Point defects in crystals that contain selenium and their change in volume per atom and distance to the site's neighbours

I ran 16 point defects in crystals that contain selenium through the unnamed code at the r2SCAN level. The table gives their change in volume per atom and distance to the site's neighbours.

```
crystal      crystal structure                      defect  change in volume (%)  mean distance to neighbours (Å)
Bi2SeO2                 I4/mmm  Be-doped, cell of 25 atoms                  −1.8                             1.75
Zn3Ga2Se6                   R3   B-doped, cell of 33 atoms                  −2.2                             2.13
ZnH4SeN2                  P2_1  In-doped, cell of 32 atoms                   6.4                             2.37
Cu2HgSnSe4               I-42m                      25% Mn                   3.9                             2.54
Cu3AsSe4                 I-42m  Te-doped, cell of 32 atoms                   1.5                             2.55
In3AgP2Se2               P-4m2  Tl-doped, cell of 32 atoms                   0.4                             2.61
Li2In2SeS3                  C2                    12.5% Sn                   0.8                             2.62
BeSe               zinc blende                     12.5% I                   4.8                             2.67
MgZn6Te2Se5                R3m  Au-doped, cell of 42 atoms                   0.2                             2.68
Cu3PSe4                 Pmn2_1  Hg-doped, cell of 32 atoms                   3.1                             2.68
HgPt2Se3                 P-3m1                    8.33% Au                   0.5                             2.69
Mo3Se4                     R-3                    12.5% Te                   1.8                             2.74
MgZnSe2                   P3m1  In-doped, cell of 36 atoms                   2.4                             2.75
PbSe                 rock salt  Ti-doped, cell of 32 atoms                  −2.2                             2.79
Sn5Se7                    C2/m                      20% Bi                   0.0                             2.84
CdSe                 rock salt  Sb-doped, cell of 54 atoms                   0.8                             2.93
```

There is no clear trend between change in volume per atom and distance to the site's neighbours in these crystals.